Calculated volume per atom and band gap of crystals of space group P1 that contain sulfur

For 14 crystals of space group P1 that contain sulfur we tabulate the volume per atom and band gap. These are computed results, obtained with PBEsol using VASP 6.6.1. The column of mean atomic masses needs no calculation, since it comes straight from the formula.

<table>
<tr><th>crystal</th><th>volume per atom (Å³)</th><th>band gap (eV)</th><th>mean atomic mass (u)</th></tr>
<tr><td>Li4C2S5O</td><td>17.95</td><td>1.7</td><td>19.0</td></tr>
<tr><td>AlCuS2</td><td>18.14</td><td>0.8</td><td>38.7</td></tr>
<tr><td>ZnCu2GeS4</td><td>18.22</td><td>0.3</td><td>49.2</td></tr>
<tr><td>Pd4TeSeS6</td><td>19.76</td><td>0.0</td><td>68.7</td></tr>
<tr><td>Cu2HgGeS4</td><td>19.85</td><td>0.0</td><td>66.1</td></tr>
<tr><td>Li6Sb2Se3S3</td><td>20.81</td><td>1.8</td><td>44.2</td></tr>
<tr><td>Ge6TeSe2S3</td><td>21.68</td><td>0.2</td><td>68.1</td></tr>
<tr><td>InCuSeS</td><td>22.40</td><td>0.0</td><td>72.3</td></tr>
<tr><td>GeSnSeS3</td><td>26.31</td><td>1.7</td><td>61.1</td></tr>
<tr><td>GaIn3Te3S</td><td>26.35</td><td>0.0</td><td>103.6</td></tr>
<tr><td>AlGa3Te2Se2S2</td><td>26.53</td><td>1.7</td><td>71.3</td></tr>
<tr><td>Mg2Ag4Ge2Te7S</td><td>29.64</td><td>0.0</td><td>96.9</td></tr>
<tr><td>In4Te3S3</td><td>30.65</td><td>0.9</td><td>93.8</td></tr>
<tr><td>GeSnTe3S</td><td>31.74</td><td>0.0</td><td>101.0</td></tr>
</table>

Of the crystals listed, GeSnTe3S has the largest volume per atom (31.74 Å³) and Li4C2S5O the smallest (17.95 Å³). As a general trend, a crystal with a larger volume per atom tends to have a higher mean atomic mass too. The trend does not hold for GeSnSeS3 and Pd4TeSeS6. Although the volume per atom of GeSnSeS3 is larger (26.31 Å³ against 19.76 Å³), its mean atomic mass of 61.1 u is lower than the 68.7 u of Pd4TeSeS6. Of the crystals in the table, 7 contain tellurium. Their volume per atom averages 26.62 Å³, against 20.53 Å³ for the others. Measured band gaps are usually larger than those obtained with PBEsol.